Listed below are 11 films that contain silicon together with their surface energy, density of states near the Fermi level, work function and mean nearest-neighbour distance. These values were obtained from LDA calculations in VASP.

```
crystal,crystal structure,film,surface energy (J/m²),DOS within 0.2 eV of the Fermi level (states/eV per atom),work function (eV),mean nearest-neighbour distance (Å)
NaAlSi(100),P4/nmm,6.1 Å,0.8,0.292,4.0,2.676
MoSiGe(110),I4mm,11.4 Å,2.3,0.540,4.5,2.554
SrCuAgSi(11-20),R3m,4.2 Å,1.0,0.404,3.8,2.542
TiSiGe(010),Fdd2,8.6 Å,2.1,0.899,4.1,2.535
HfTiSi2(010),P2_1/m,5.5 Å,2.2,0.531,4.2,2.462
PdPtSiGe(100),Pmn2_1,7.2 Å,1.6,0.394,5.0,2.391
MnCo2Si(110),Heusler,3.9 Å,2.6,0.995,5.0,2.325
MnSi(001),P2_13,4.4 Å,2.7,0.780,4.7,2.312
Ni2PdPtSi2(11-20),P3m1,5.8 Å,2.0,0.528,5.2,2.311
TiCoNi2Si2(010),Pmc2_1,13.7 Å,2.6,0.833,4.3,2.279
CoNiSi4(001),C2/m,12.8 Å,2.1,0.358,5.2,2.268
```

A tendency is apparent: where the mean nearest-neighbour distance is larger, the work function is usually smaller. One exception is PdPtSiGe(100), compared with TiCoNi2Si2(010). Although the mean nearest-neighbour distance of PdPtSiGe(100) is larger (2.391 Å against 2.279 Å), its work function (5.0 eV) is larger than that of TiCoNi2Si2(010) (4.3 eV). Despite closely similar values of mean nearest-neighbour distance (2.279 Å for TiCoNi2Si2(010), 2.268 Å for CoNiSi4(001)), the work function is 4.3 eV for TiCoNi2Si2(010) and 5.2 eV for CoNiSi4(001).